### Computed density, formation energy and mean nearest-neighbour distance of crystals that contain zirconium

Calculated values of density, formation energy and mean nearest-neighbour distance follow for 17 crystals that contain zirconium. Method: PBE. Program: GPAW. The calculations do not give the mean atomic mass. The formula fixes it.

```
crystal       structure  mean atomic mass (u)  density (g/cm³)  formation energy (eV/atom)  mean nearest-neighbour distance (Å)
ZrFeH2             Cmmm                  37.3            6.808                     -0.2554                                 1.92
ZrSi4Ge4SnC2       Pmm2                  53.1            4.538                      0.2453                                 2.21
ZrNbSnS6           P3m1                  55.0            4.272                     -0.7527                                 2.56
Zr3HfSi8           Amm2                  56.4            5.608                     -0.6440                                 2.58
BaSrZr2S6         P-6m2                  60.0            3.941                     -1.7313                                 2.73
ZrHfMo4N6            R3                  61.5            9.526                     -0.7298                                 2.21
Zr2TaC3           P-3m1                  66.6            8.967                     -0.8829                                 2.29
Zr2HfN3          I4/mmm                  67.2            9.331                     -1.7388                                 2.27
ZrNi6Mo            Pmm2                  67.4            8.940                     -0.2746                                 2.50
Zr3HfSi4             Pm                  70.6            6.659                     -0.9183                                 2.61
Zr2SiGe            Pmmm                  70.8            6.252                     -0.5897                                 2.75
ZrTiGe2            Cmmm                  71.1            6.630                     -0.5239                                 2.67
ZrHf2CN2           Imm2                  81.4           11.104                     -1.5203                                 2.28
Zr3CoPd2Ge3        Amm2                  84.8            8.381                     -0.8002                                 2.58
CaLu2ZrCu4         R-3m                  91.9            7.761                     -0.1539                                 2.83
BaZrAu2Se4         Imm2                 117.3            6.122                     -0.7871                                 2.67
BaZrTe3        P6_3/mmc                 122.3            5.820                     -1.1789                                 3.10
```

Knowing the mean atomic mass of a crystal in this table does not help predict its formation energy. With 67.2 u and 67.4 u, Zr2HfN3 and ZrNi6Mo match in mean atomic mass. In formation energy they differ, at -1.7388 eV/atom and -0.2746 eV/atom. The formation energy ranges from -1.7388 eV/atom for Zr2HfN3 to 0.2453 eV/atom for ZrSi4Ge4SnC2. The 3 crystals that contain nitrogen have a mean formation energy of -1.3296 eV/atom. The others average -0.6605 eV/atom.

As a rule, PBE slightly overestimates volumes, so it slightly underestimates densities.